## Computed outward shift of the neighbours and maximum shift of a host atom across point defects in crystals that contain selenium

The table lists the outward shift of the neighbours and maximum shift of a host atom of 13 point defects in crystals that contain selenium, calculated with rev-vdW-DF2 in VASP 6.6.1.

| crystal | crystal structure | defect | mean outward shift of neighbours (Å) | max. shift of a host atom (Å) |
|---|---|---|---|---|
| WMoTe3Se | P3m1 | W-on-Te antisite (site 1 of 3), cell of 24 atoms | −0.237 | 0.3 |
| In2TeSe | Pmn2_1 | Se-on-Te antisite (site 1 of 2), cell of 32 atoms | −0.062 | 0.1 |
| NbMoSe3S | P3m1 | Mo-on-Nb antisite, cell of 24 atoms | −0.037 | 0.1 |
| MoTeSe | P-3m1 | Se vacancy, +1.2% biaxial strain in the (0001) plane, cell of 23 atoms | −0.025 | 0.0 |
| Mo2Se3S | P3m1 | S vacancy, cell of 23 atoms | −0.020 | 0.0 |
| Mo2TeSeS2 | P3m1 | S vacancy (site 2 of 2), cell of 23 atoms | −0.015 | 0.0 |
| GeBiSbSe4 | R3m | Sb vacancy, cell of 27 atoms | 0.005 | 0.2 |
| ZrHf2Se4S2 | P3m1 | Se vacancy (site 4 of 4), cell of 35 atoms | 0.055 | 0.1 |
| Ga2SeS | R3m | Ga-on-S antisite, cell of 28 atoms | 0.108 | 0.2 |
| TiSnTe2Se2 | Pm | Sn-on-Ti antisite, cell of 24 atoms | 0.197 | 0.4 |
| TaWSe3S | P3m1 | S vacancy, cell of 23 atoms | 0.200 | 0.4 |
| TiWSe2S2 | P-6m2 | S vacancy, cell of 23 atoms | 0.261 | 0.8 |
| TiSn2Se6 | C2/m | Se vacancy (next to 3 Sn), cell of 26 atoms | 0.273 | 0.5 |

On the whole, the outward shift of the neighbours rises with the maximum shift of a host atom. For the W-on-Te antisite in WMoTe3Se and the S vacancy in Mo2TeSeS2 the order is different: the W-on-Te antisite in WMoTe3Se has the larger maximum shift of a host atom (0.3 Å versus 0.0 Å), while its outward shift of the neighbours (−0.237 Å) is smaller than that of the S vacancy in Mo2TeSeS2 (−0.015 Å). The outward shift of the neighbours of the Se vacancy in TiSn2Se6 is the largest in the table, at 0.273 Å, and that of the W-on-Te antisite in WMoTe3Se the smallest, at −0.237 Å.